**Table of elastic constant C12, mean nearest-neighbour distance, elastic constant C33 and elastic constant C13 for crystals of space group P6_3/mmc**

The elastic constant C12, mean nearest-neighbour distance, elastic constant C33 and elastic constant C13 of 6 crystals of space group P6_3/mmc were calculated with CHGNet 0.3.0 in the chgnet package and are tabulated below.

```
crystal   C12 (GPa)  mean nearest-neighbour distance (Å)  C33 (GPa)  C13 (GPa)
Na3Sb         21.89                                3.155         22        3.0
BaIn2As2      25.26                                2.904         29       23.6
La            30.24                                3.765         30       14.0
SrIn2As2      22.53                                2.862         37       26.0
Na3As         19.94                                2.985         38        7.1
Na3P          28.25                                2.883         49       15.4
```

Among these crystals the mean nearest-neighbour distance is largest for La (3.765 Å) and smallest for SrIn2As2 (2.862 Å). The elastic constant C13 broadly runs against the mean nearest-neighbour distance: crystals whose mean nearest-neighbour distance is larger mostly have a lower elastic constant C13.

BaIn2As2 departs from this: its mean nearest-neighbour distance is larger than that of Na3P (2.904 Å against 2.883 Å), yet its elastic constant C13 is higher (23.6 GPa against 15.4 GPa). The mean nearest-neighbour distance of SrIn2As2 (2.862 Å) is close to that of Na3P (2.883 Å), while the elastic constant C13 is 26.0 GPa and 15.4 GPa respectively.